# Crystals that contain aluminium: transverse speed of sound and longitudinal speed of sound

Calculations with PBE in SIESTA supplied the transverse speed of sound and longitudinal speed of sound for the 7 crystals that contain aluminium listed here.

```
crystal,structure,transverse speed of sound (km/s),longitudinal speed of sound (km/s)
Al3Cu,P-3m1,3.002,5.952
AlRu2Mo,Heusler,3.003,6.158
AlIn3N4,P3m1,3.105,5.856
MgAl,WC type,3.320,6.216
MgAl,R-3m,3.620,6.450
NbAlRu2,Heusler,3.634,6.559
AlN,zinc blende,6.102,10.491
```

The transverse speed of sound ranges from 3.002 km/s for Al3Cu to 6.102 km/s for AlN. As a rule, though not without exceptions, the longitudinal speed of sound rises with the transverse speed of sound. One departure from the rule concerns AlIn3N4 and Al3Cu. Although AlIn3N4 has the higher transverse speed of sound (3.105 km/s, compared with 3.002 km/s), its longitudinal speed of sound of 5.856 km/s is lower than the 5.952 km/s of Al3Cu.